## Computed effective hole mass and mean nearest-neighbour distance of crystals of four elements

The table below lists the effective hole mass and mean nearest-neighbour distance of 12 crystals of four elements. All values were calculated with r2SCAN in the unnamed plane-wave code.

```
crystal,structure,hole mass (mₑ),mean nearest-neighbour distance (Å)
ZnCdHgTe3,Imm2,0.14,2.7518
Sc4PdPt3Sb4,P-43m,0.23,2.7437
AlGaCu2Te4,I-4,0.25,2.5926
MgCd2HgSe4,I-42m,0.28,2.6075
Li2YSbSe4,P2/m,0.30,2.8416
GaCdCuS3,Cm,0.41,2.3142
ScTaPb2O6,Fm-3m,0.50,2.1709
Mg2AlAgTe4,I-42m,0.50,2.6952
ScAlAg2O4,P-3m1,0.81,2.0377
ZrHfTi2O8,Cmm2,2.35,1.9756
ZnCdSb2O7,Imma,3.04,2.0124
In2SiGeO7,Imma,4.38,1.8882
```

Crystals with a larger effective hole mass generally have a smaller mean nearest-neighbour distance, although the relation is not strict. One deviation concerns Li2YSbSe4 and Sc4PdPt3Sb4. The effective hole mass is larger for Li2YSbSe4, at 0.30 mₑ against 0.23 mₑ, but the mean nearest-neighbour distance of Li2YSbSe4, 2.8416 Å, is larger than that of Sc4PdPt3Sb4, 2.7437 Å. In the comparison of Mg2AlAgTe4 with AlGaCu2Te4, the expected relation is again not observed: Mg2AlAgTe4 shows the larger effective hole mass (0.50 mₑ versus 0.25 mₑ), and yet its mean nearest-neighbour distance of 2.6952 Å is larger than the value of 2.5926 Å for AlGaCu2Te4. The values of the effective hole mass span the interval between 0.14 mₑ, found for ZnCdHgTe3, and 4.38 mₑ, found for In2SiGeO7. Taken as a group, the 5 crystals that contain oxygen reach a mean effective hole mass of 2.22 mₑ. The mean for the rest of the table is 0.30 mₑ.